## Crystals that contain aluminium and their formation energy, mean nearest-neighbour distance and density

For 15 crystals that contain aluminium we ran HSE06 calculations in the unnamed code. The table shows the resulting formation energy, mean nearest-neighbour distance and density. The mean atomic mass does not come out of the calculations but follows from the chemical formula.

```
crystal         structure  formation energy (eV/atom)  mean nearest-neighbour distance (Å)  density (g/cm³)  mean atomic mass (u)
Al8Ag3Au4Pt            P1                       −0.37                               2.5932             9.36                  95.2
Zr3Al3Ag2Pd         P-62m                       −0.50                               2.6782             6.82                  75.2
TiAlAg2              Cmcm                       −0.01                               2.8039             7.22                  72.6
AlGa3Cd4As4S4         R3m                       −0.64                               2.4177             4.81                  69.6
Al3NiCuPt            Amm2                       −0.59                               2.4755             8.18                  66.4
NbAl               P4/mmm                       −0.37                               2.8072             6.01                  59.9
Al6Co2RhRu3          Cmmm                       −0.81                               2.5136             7.56                  57.2
TiTaAl4              Amm2                       −0.39                               2.7057             5.91                  56.1
TaNbAl6            P4/mmm                       −0.46                               2.7092             5.76                  54.5
V12Al3Sn             Fm-3                       −0.17                               2.4735             6.05                  50.7
Al2B4Sb2As3P           Cm                       −0.01                               2.1688             4.65                  49.7
AlGa2Cu3S6           C2/m                       −0.64                               2.2218             3.96                  45.8
La3LuAl4O12         Im-3m                       −3.38                               2.0273             7.04                  44.6
AlGaS5                I-4                       −0.52                               2.3000             2.86                  36.7
TiAl3          Cu3Au type                       −0.41                               2.7978             3.45                  32.2
```

- The highest density in the table belongs to Al8Ag3Au4Pt (9.36 g/cm³). The lowest density belongs to AlGaS5 (2.86 g/cm³).
- On the whole, a higher mean atomic mass goes with a higher density in this table. Expect some exceptions.
- Compare AlGa3Cd4As4S4 with La3LuAl4O12: AlGa3Cd4As4S4 has a higher mean atomic mass (69.6 u versus 44.6 u), and still its density of 4.81 g/cm³ is lower than the 7.04 g/cm³ of La3LuAl4O12.
- Why is AlGa3Cd4As4S4 less dense than La3LuAl4O12 when its atoms are heavier? The answer lies entirely in the volume. Each atom in AlGa3Cd4As4S4 takes up 24.04 Å³, in La3LuAl4O12 only 10.52 Å³.
- Zr3Al3Ag2Pd is also an exception when compared with Al3NiCuPt. Its mean atomic mass is higher, 75.2 u compared with 66.4 u, while its density is lower, 6.82 g/cm³ compared with 8.18 g/cm³.
- The heavier atoms of Zr3Al3Ag2Pd would by themselves make it denser than Al3NiCuPt. It is less dense all the same, because each atom takes up more room, 18.30 Å³ compared with 13.48 Å³.
- Averaged over the 3 crystals that contain gallium, the density is 3.88 g/cm³, compared with 6.50 g/cm³ for the rest.